I calculated the mean nearest-neighbour distance and surface energy of 10 films with (001) faces with SevenNet-0 in SevenNet, and the table below lists the results.

| crystal | crystal structure | film | mean nearest-neighbour distance (Å) | surface energy (J/m²) |
|---|---|---|---|---|
| HfO2(001) | P2_1/c | 7.8 Å | 1.996 | 1.291 |
| Na4IrO4(001) | I4/m | 4.8 Å | 2.083 | 0.388 |
| NiRuSiGe(001) | P2_1 | 13.9 Å | 2.369 | 1.047 |
| FeGe(001) | P2_13 | 9.2 Å | 2.400 | 1.185 |
| W2MoSi6(001) | C222 | 6.6 Å | 2.539 | 1.270 |
| MoSi2(001) | I4/mmm | 11.7 Å | 2.569 | 1.191 |
| Al2GaAs3(001) | Immm | 22.4 Å | 2.591 | 0.397 |
| ZrNbP(001) | Pnma | 8.2 Å | 2.604 | 2.013 |
| CuAgSn(001) | I4/mmm | 12.8 Å | 2.758 | 0.320 |
| Zn2Al3(001) | C2/m | 11.9 Å | 2.759 | 0.513 |

I get the smallest mean nearest-neighbour distance for HfO2(001) (1.996 Å) and the largest mean nearest-neighbour distance for Zn2Al3(001) (2.759 Å). I find no clear relation between the mean nearest-neighbour distance and the surface energy in this table. For MoSi2(001) and Al2GaAs3(001) the mean nearest-neighbour distance is almost the same (2.569 Å, 2.591 Å). The surface energy is not: 1.191 J/m² for MoSi2(001), 0.397 J/m² for Al2GaAs3(001).